# Crystals that contain oxygen: calculated band gaps

In the table below are the band gaps of 16 crystals that contain oxygen. These values were not taken from elsewhere but calculated by us with LDA in GPAW 26.7.0. The structures used here were relaxed beforehand with PBE. The mean atomic mass in the table is not a result of the calculations but follows directly from the formula.

```
crystal             band gap (eV)  mean atomic mass (u)
Bi2O3 (Fdd2)                2.005                    93
SnPbO2 (Imma)               0.936                    89
Sn2Bi2O7 (Fd-3m)            2.579                    70
RhIrO4 (Cmmm)               0.000                    60
LiZrHfBiO6 (I-4)            2.153                    58
Ba3Zr2TiO9 (P-3m1)          2.403                    52
LiTaO3 (Cmcm)               3.534                    47
ZrHfNbGeO8 (P222)           0.000                    47
ZnSnO3 (C2/m)               0.517                    46
TaAlO4 (Pbcn)               2.981                    45
Li2NbBiO6 (R-3)             1.270                    41
SiGe2SnO8 (P-1)             1.171                    35
Al2GaInO6 (R3)              2.802                    33
Fe2O3 (R-3c)                0.000                    32
VGaO4 (Cmmm)                0.338                    31
SiO2 (Pbcn)                 5.264                    20
```

As far as this table shows, the band gap and the mean atomic mass vary independently of each other.